The table below lists the defect formation energy, maximum shift of a host atom and outward shift of the neighbours of 17 magnesium vacancies, calculated with PBEsol in VASP.

\begin{tabular}{lrrrrr}
\hline
crystal & crystal structure & defect & defect formation energy (eV) & max. shift of a host atom (Å) & mean outward shift of neighbours (Å) \\
\hline
Mg & hcp & Mg vacancy, cell of 35 atoms & 0.899 & 0.028 & -0.02 \\
Y2Mg & R32 & Mg vacancy, cell of 23 atoms & 1.628 & 0.077 & 0.01 \\
Mg3Sb2 & P-3m1 & Mg vacancy (6-fold site), cell of 44 atoms & 1.837 & 0.092 & 0.05 \\
MgCuP & Pnma & Mg vacancy, cell of 23 atoms & 1.633 & 0.100 & -0.01 \\
MgAl3 & Cmmm & Mg vacancy, cell of 31 atoms & 0.894 & 0.120 & -0.07 \\
MgTl & CsCl type & Mg vacancy, cell of 31 atoms & 0.268 & 0.123 & -0.12 \\
Mg2ZnO3 & C2/m & Mg vacancy (site 1 of 2), cell of 23 atoms & 7.939 & 0.132 & 0.11 \\
Mg2SiGeN4 & I-4 & Mg vacancy (site 2 of 2), cell of 39 atoms & 6.543 & 0.137 & 0.14 \\
MgZn2SeS2 & P3m1 & Mg vacancy, cell of 23 atoms & 5.257 & 0.148 & -0.12 \\
Mg3B2O6 & Pnnm & Mg vacancy (site 1 of 2), cell of 43 atoms & 9.511 & 0.164 & 0.13 \\
MgZnO2 & R-3m & Mg vacancy, +2.4\% biaxial strain in the (0001) plane, cell of 27 atoms & 7.265 & 0.196 & 0.19 \\
Mg2TaMoO6 & R3 & Mg vacancy (site 1 of 2), cell of 39 atoms & 2.632 & 0.209 & 0.15 \\
MgZn3O4 & Amm2 & Mg vacancy, cell of 31 atoms & 8.140 & 0.252 & 0.21 \\
MgCdSeS & Pmm2 & Mg vacancy (site 1 of 3), cell of 23 atoms & 4.931 & 0.255 & -0.24 \\
Mg3Zn4O7 & R3m & Mg vacancy (site 2 of 3), cell of 41 atoms & 8.530 & 0.322 & 0.29 \\
Mg6SO5 & P2/m & Mg vacancy (site 2 of 4), cell of 23 atoms & 5.817 & 0.471 & 0.05 \\
MgMoH2O5 & P-1 & Mg vacancy, cell of 35 atoms & 8.703 & 1.980 & 0.00 \\
\hline
\end{tabular}

There is a broad tendency for the maximum shift of a host atom to follow the defect formation energy, so that a higher defect formation energy mostly comes with a larger maximum shift of a host atom. Among the crystals that break the pattern are the Mg vacancy in Mg3B2O6 and the Mg vacancy in Mg6SO5, where a higher defect formation energy for the Mg vacancy in Mg3B2O6 (9.511 eV against 5.817 eV) goes with a smaller maximum shift of a host atom (0.164 Å against 0.471 Å).

The defect energies are for neutral defects, where atoms are exchanged with the pure elements.